This table lists the density, elastic constant C11, Young's modulus and elastic constant C44 of 9 crystals of space group R3m. All values were calculated with PBE in SIESTA.

```
crystal   density (g/cm³)  C11 (GPa)  Young's modulus (GPa)  C44 (GPa)
HgCdTe2             6.439         57                  30.43          8
CdHgS2              5.828         80                  44.42         14
ZnGeN2              5.685        266                 183.26         62
GaInAsN             5.680        130                  90.35         29
InAlSb2             4.790         79                  60.92         21
AlInAs2             4.538        106                  80.76         28
MgZnO2              4.074        189                 115.40         41
Li2Ag               3.845         55                  29.53          9
NaLiBrCl            2.741         42                  36.68         17
```

A rough rule holds in this set. A higher elastic constant C44 tends to come with a higher Young's modulus. Treat it as a tendency only. Not every pair follows the trend. For Li2Ag the elastic constant C44 is 9 GPa and the Young's modulus is 29.53 GPa. For HgCdTe2 they are 8 GPa and 30.43 GPa. So Li2Ag has the higher elastic constant C44, but its Young's modulus is lower. For ZnGeN2 the elastic constant C44 is 62 GPa. No crystal in the table goes above that. For HgCdTe2 it is 8 GPa, and none goes below.